### Minimum direct gaps in a set of crystals of space group P-3m1

Using Quantum ESPRESSO 7.5 with LDA, the minimum direct gaps of 12 crystals of space group P-3m1 were calculated, and they are listed in the following table. All structures used here had first been relaxed with r2SCAN+D3(BJ). The mean atomic mass is taken from the formula, so it is not an output of the calculations.

```
crystal,minimum direct gap (eV),mean atomic mass (u)
Mg3H4O5,4.0,13.1
ZrMo2O8,3.2,37.4
SiH,2.1,14.5
CdH2O2,1.9,29.3
ZrSnS4,1.5,56.4
ZrHfS4,1.4,66.3
WTeSe,1.3,130.1
MoTeSe,1.2,100.8
ZrSnSe4,0.9,87.6
Sn2Se3S,0.8,84.4
GeSn3Se8,0.3,88.4
ZrTiS4,0.3,44.6
```

As a tendency, the minimum direct gap decreases as the mean atomic mass increases, so crystals with a higher mean atomic mass mostly show a smaller minimum direct gap. An exception is WTeSe, whose mean atomic mass of 130.1 u is higher than that of ZrTiS4 (44.6 u), while its minimum direct gap, 1.3 eV, is larger than that of ZrTiS4, 0.3 eV. Taking the 3 crystals that contain oxygen separately, their mean minimum direct gap is 3.0 eV, compared with 1.1 eV for the remaining crystals.